Transverse speed of sound and elastic constant C11 of crystals of space group P-4m2

Here are calculated transverse speed of sound and elastic constant C11 for 9 crystals of space group P-4m2. The calculations were done with PBEsol in VASP 6.6.1.

| crystal | transverse speed of sound (km/s) | C11 (GPa) |
|---|---|---|
| In2BiSb | 1.6 | 63.61 |
| In2BiAs | 1.6 | 71.03 |
| In2BiP | 1.7 | 75.79 |
| Al4Bi3As | 2.1 | 84.49 |
| SiGeSn6 | 2.2 | 85.41 |
| Al4Sb3As | 2.7 | 104.66 |
| NbSiC2 | 3.0 | 344.52 |
| Si5Sn3 | 3.2 | 127.87 |
| SiGe3 | 3.4 | 153.45 |

On the whole, elastic constant C11 rises with transverse speed of sound in this table, with some exceptions. One exception is Si5Sn3: its transverse speed of sound is higher than that of NbSiC2 (3.2 km/s against 3.0 km/s), yet its elastic constant C11 is lower (127.87 GPa against 344.52 GPa). Mean transverse speed of sound: 1.8 km/s for the 4 crystals that contain bismuth, 2.9 km/s for all others.